Computed densities for crystals of two elements

The table reports densities for 12 crystals of two elements. These values were not measured but calculated, with LDA in VASP. Unlike the other quantities, the mean atomic mass was not calculated but derived from the formula. Compared with measurements, volumes from LDA are usually slightly too small, and densities slightly too high.

```
crystal,density (g/cm³),mean atomic mass (u)
HgTe (P3_121),9.5,164.09
SnS (rock salt),5.4,75.38
Bi2Te3 (R-3m),8.1,160.15
MgRe3 (Fm-3m),16.8,145.73
SrTl3 (Cu3Au type),10.5,175.19
CrO2 (fluorite),5.7,28.00
MoSe2 (P6_3/mmc),7.2,84.63
ScAl2 (cubic Laves),3.2,32.97
YAu (CsCl type),10.9,142.94
KBr (P6_3/mmc),2.4,59.50
Au3Pd (ReO3 type),9.6,174.33
CuF2 (P2_1/c),5.3,33.85
```

Crystals with a higher mean atomic mass tend to have a higher density as well. The tendency does not hold for HgTe and YAu. With a mean atomic mass of 164.09 u, HgTe exceeds YAu (142.94 u), but its density, 9.5 g/cm³, is lower than that of YAu, 10.9 g/cm³. Despite heavier atoms, HgTe is the less dense of the two. The reason is the volume per atom, which is 28.74 Å³ for HgTe and only 21.73 Å³ for YAu. Likewise, the mean atomic mass of KBr is higher than that of CrO2 (59.50 u compared with 28.00 u), whereas its density is lower (2.4 g/cm³ against 5.7 g/cm³). The lower density of KBr compared with CrO2 is due to its larger volume per atom, 40.49 Å³ against 8.15 Å³. This outweighs the heavier atoms of KBr. The density is highest for MgRe3 (16.8 g/cm³) and lowest for KBr (2.4 g/cm³).